### Computed band gap, effective hole mass and effective electron mass across crystals of four elements

For 11 crystals of four elements, the table gives the band gap, effective hole mass and effective electron mass. These are calculated values, obtained with PBE+D3(BJ) in VASP 6.6.1. Structures were relaxed with PBEsol first, and the properties were then calculated on those fixed structures with a different method. The mean atomic mass is not a calculated result. It follows directly from the chemical formula.

<table>
<tr><th>crystal</th><th>structure</th><th>band gap (eV)</th><th>hole mass (mₑ)</th><th>mean atomic mass (u)</th><th>electron mass (mₑ)</th></tr>
<tr><td>ZnCdTeSe</td><td>Pmm2</td><td>0.7</td><td>0.17</td><td>96.09</td><td>0.073</td></tr>
<tr><td>MgCd2HgTe4</td><td>Cm</td><td>0.8</td><td>0.17</td><td>120.01</td><td>0.073</td></tr>
<tr><td>AlIn3Hg2Te8</td><td>C2</td><td>0.7</td><td>0.16</td><td>128.10</td><td>0.083</td></tr>
<tr><td>Zn5CdSe2S4</td><td>Cm</td><td>1.5</td><td>0.36</td><td>60.46</td><td>0.141</td></tr>
<tr><td>Mg2Cd2SeS3</td><td>Cm</td><td>1.9</td><td>0.60</td><td>56.07</td><td>0.186</td></tr>
<tr><td>GeSnSe3S</td><td>P1</td><td>1.4</td><td>0.41</td><td>76.72</td><td>0.234</td></tr>
<tr><td>Mg3Zn2CdO6</td><td>P3m1</td><td>1.6</td><td>1.12</td><td>34.34</td><td>0.305</td></tr>
<tr><td>Al6GaBN8</td><td>F-43m</td><td>3.2</td><td>0.65</td><td>22.16</td><td>0.439</td></tr>
<tr><td>NaLiH4N2</td><td>Fdd2</td><td>2.3</td><td>1.26</td><td>7.75</td><td>0.463</td></tr>
<tr><td>Mg7PbTe2Se6</td><td>Amm2</td><td>1.8</td><td>2.30</td><td>69.15</td><td>0.570</td></tr>
<tr><td>LiInAg6S4</td><td>I222</td><td>1.1</td><td>0.87</td><td>74.77</td><td>1.230</td></tr>
</table>

- There is a general tendency for a larger effective electron mass to go with a larger effective hole mass. Do not expect it to hold for every pair.
- There are exceptions, LiInAg6S4 among them. Its effective electron mass (1.230 mₑ) is larger than that of NaLiH4N2 (0.463 mₑ), while its effective hole mass (0.87 mₑ) is smaller than that of NaLiH4N2 (1.26 mₑ).
- For the 5 entries that contain cadmium, the effective electron mass averages 0.156 mₑ. For all other entries the average is 0.503 mₑ.

Band gaps calculated with PBE+D3(BJ) are usually smaller than measured ones.